This table gives calculated values of the electron affinity, effective hole mass and band gap for 8 single layers that contain selenium, with every calculation done in VASP at the rev-vdW-DF2 level.

| crystal | electron affinity (eV) | hole mass (mₑ) | band gap (eV) |
|---|---|---|---|
| WSe2 | 3.7 | 0.456 | 1.621 |
| Ge6Sn2Se5S3 | 3.8 | 0.322 | 1.061 |
| W2SeS3 | 3.9 | 0.438 | 1.794 |
| WMoSe4 | 3.9 | 0.552 | 1.507 |
| Hf3Se5S | 5.2 | 0.189 | 0.629 |
| Hf2Se3S | 5.2 | 0.186 | 0.562 |
| ZrHfSe4 | 5.3 | 0.173 | 0.456 |
| SnSe2 | 5.5 | 0.364 | 0.695 |

In most cases, the crystals with a larger band gap are the ones whose electron affinity is smaller, so the two properties tend to change in opposite directions. When SnSe2 and Hf2Se3S are compared, the tendency is reversed: SnSe2 has the larger band gap, 0.695 eV against 0.562 eV, yet its electron affinity is larger, 5.5 eV against 5.2 eV.

Of all the crystals in the table, SnSe2 has the largest electron affinity at 5.5 eV, while WSe2 has the smallest electron affinity at 3.7 eV. The 3 crystals that contain tungsten have a mean electron affinity of 3.8 eV, compared with 5.0 eV for the rest.